For 14 crystals of three elements, the table gives the effective electron mass, effective hole mass and minimum direct gap as PBEsol calculations in GPAW 26.7.0 yield them. A prior relaxation with LDA supplies the crystal structures for these calculations. The formula alone determines the mean atomic mass, so this column is not a calculated result.

| crystal | mean atomic mass (u) | electron mass (mₑ) | hole mass (mₑ) | minimum direct gap (eV) |
|---|---|---|---|---|
| ZrHf3O8 (P-4m2) | 63 | 0.88 | 1.14 | 4.362 |
| InBN2 (P3m1) | 38 | 0.14 | 0.28 | 0.374 |
| TiPbO4 (Cmmm) | 53 | 0.29 | 1.75 | 0.930 |
| LiGe3P3 (Pmc2_1) | 45 | 0.38 | 0.36 | 0.992 |
| Sr2IBr3 (P-6m2) | 90 | 0.42 | 2.74 | 3.194 |
| CsGe3P3 (Pmc2_1) | 63 | 0.45 | 1.04 | 1.268 |
| HfSiC2 (P3m1) | 58 | 0.32 | 0.79 | 1.265 |
| Si2N2O (Cmc2_1) | 20 | 0.63 | 2.05 | 5.245 |
| WAs2O7 (P2_1/c) | 45 | 1.11 | 2.00 | 2.753 |
| Zn3TeS2 (P3m1) | 65 | 0.13 | 0.23 | 0.313 |
| Zn4WO7 (F-43m) | 46 | 1.11 | 1.95 | 2.778 |
| SnSiO3 (Amm2) | 39 | 0.46 | 1.07 | 2.427 |
| GeSnO3 (Amm2) | 48 | 0.37 | 1.43 | 2.880 |
| NaGe3P3 (Pmc2_1) | 48 | 0.37 | 0.56 | 1.337 |

At the top of the range in effective hole mass stands Sr2IBr3 with 2.74 mₑ. At the bottom stands Zn3TeS2 with 0.23 mₑ. The effective hole mass and the minimum direct gap mostly rise together in this table. One exception involves TiPbO4 and NaGe3P3. Although TiPbO4 has the larger effective hole mass, with 1.75 mₑ against 0.56 mₑ, its minimum direct gap of 0.930 eV is smaller than that of NaGe3P3, 1.337 eV. A further exception involves WAs2O7 and ZrHf3O8. The effective hole mass of WAs2O7 is larger than that of ZrHf3O8 (2.00 mₑ versus 1.14 mₑ), but the minimum direct gap of WAs2O7, at 2.753 eV, is smaller than the 4.362 eV of ZrHf3O8. Of the crystals in the table, 7 contain oxygen. Their mean effective hole mass is 1.63 mₑ, against 0.86 mₑ for the remainder.